Ionisation energy, mean nearest-neighbour distance and band gap of films that contain phosphorus

For each of 15 films that contain phosphorus, ionisation energy, mean nearest-neighbour distance and band gap are given. These were obtained with PBE, run in CP2K 2026.2.

```
crystal           crystal structure                    film  ionisation energy (eV)  mean nearest-neighbour distance (Å)  band gap (eV)
YPbPSe(110)                  P4/mmm                   8.9 Å                     3.5                                2.850           0.20
Li4PCl(11-20)                  R-3m                   8.4 Å                     4.1                                2.392           1.46
Cd4BiPCl2(11-20)                  –  9 Å, Bi at the surface                     4.7                                2.593           0.55
In2AsP(110)                       –  8 Å, As at the surface                     4.8                                2.566           0.99
Ga3As2P(010)                   Imm2                  11.8 Å                     4.8                                2.421           1.03
Cd4SbPCl2(11-20)                  –  9 Å, Sb at the surface                     5.0                                2.582           0.63
GaInAsP(11-20)                 P3m1                   8.1 Å                     5.1                                2.462           1.30
AlGaSbP(11-20)                 P3m1                   6.1 Å                     5.1                                2.442           0.53
Ga2AsP(11-20)                   R3m                   5.9 Å                     5.2                                2.403           0.45
InP(10-10)                 wurtzite                   7.2 Å                     5.4                                2.532           1.18
Al2PN(11-20)                   P3m1                   6.9 Å                     5.5                                1.970           1.54
Al2AsP(11-20)                   R3m                   9.9 Å                     5.5                                2.386           0.91
Al2GaAs2P(11-20)               P3m1                   4.0 Å                     5.6                                2.371           1.95
BP(110)                 zinc blende                   7.9 Å                     5.7                                1.930           0.63
AlP(110)                zinc blende                  15.6 Å                     5.7                                2.364           1.28
```

A tendency is seen: as the ionisation energy rises, the mean nearest-neighbour distance mostly falls. The trend is not followed by InP(10-10) and Li4PCl(11-20). The ionisation energy of InP(10-10) is higher (5.4 eV, against 4.1 eV for Li4PCl(11-20)), while the mean nearest-neighbour distance of InP(10-10), at 2.532 Å, is larger than the 2.392 Å of Li4PCl(11-20).